# Table of band gaps, crystals that contain oxygen

Calculations with HSEsol in the unnamed code gave band gaps for 9 crystals that contain oxygen. The results are listed below. These calculations start from structures relaxed with another method, PBE. The column for mean atomic mass is not a result of the calculations. It is taken from the formula.

| crystal | structure | band gap (eV) | mean atomic mass (u) |
|---|---|---|---|
| IrWO4 | P-42_1m | 0.00 | 73.3 |
| ZrTi3O8 | Cm | 4.33 | 30.2 |
| CuO | wurtzite | 0.00 | 39.8 |
| Rb2Sn2O3 | R-3m | 1.83 | 65.2 |
| Cr2NiO3 | P-3m1 | 0.00 | 35.1 |
| ZrTiO4 | Pmmn | 3.72 | 33.8 |
| GeO2 | C222_1 | 5.08 | 34.9 |
| BaSnO3 | cubic perovskite | 1.98 | 60.8 |
| WO2 | rutile | 0.00 | 71.9 |

Where the band gap is larger, the mean atomic mass is mostly lower. Compare Rb2Sn2O3 and Cr2NiO3. For Rb2Sn2O3, the band gap is 1.83 eV, for Cr2NiO3 it is 0.00 eV. So the band gap of Rb2Sn2O3 is larger. But the mean atomic mass of Rb2Sn2O3, 65.2 u, is higher than that of Cr2NiO3, 35.1 u.